Calculations with PBEsol, performed in the unnamed plane-wave code, provide the product of resistivity and mean free path, elastic constant C13 and Drude plasma energy of 13 crystals of three elements, which are shown in the table.

```
crystal,structure,resistivity × mean free path (×10⁻¹⁶ Ω m²),C13 (GPa),Drude plasma energy (eV)
WGeC2,P-4m2,8.5,145,5.88
SrAgO2,P4/mmm,21.2,29,4.53
W2Si3Ge,P4mm,45.0,100,2.77
NbAl2Ru,I-4m2,13.9,159,3.94
TiTa2Ru3,P4/mmm,7.6,211,5.55
SrSn2Sb2,P-3m1,23.5,14,3.15
In2Ni3Sn,P-6m2,12.8,69,4.81
TiNbAl2,I4/mmm,10.2,109,4.73
TiWN,P3m1,10.1,192,5.44
TiNb2C3,P-3m1,9.0,178,6.18
TaAlIr2,P4/mmm,9.0,192,6.76
Ti3Al2W,P4/mmm,17.7,104,2.85
MgTiPt2,P4/mmm,11.2,115,5.00
```

The highest elastic constant C13 in the table belongs to TiTa2Ru3 (211 GPa), while SrSn2Sb2 has the lowest (14 GPa). A higher elastic constant C13 usually goes together with a smaller product of resistivity and mean free path in this table. The comparison of NbAl2Ru with TiNbAl2 runs against this pattern. Although NbAl2Ru has a higher elastic constant C13 (159 GPa versus 109 GPa), its product of resistivity and mean free path of 13.9 ×10⁻¹⁶ Ω m² is larger than that of TiNbAl2 (10.2 ×10⁻¹⁶ Ω m²).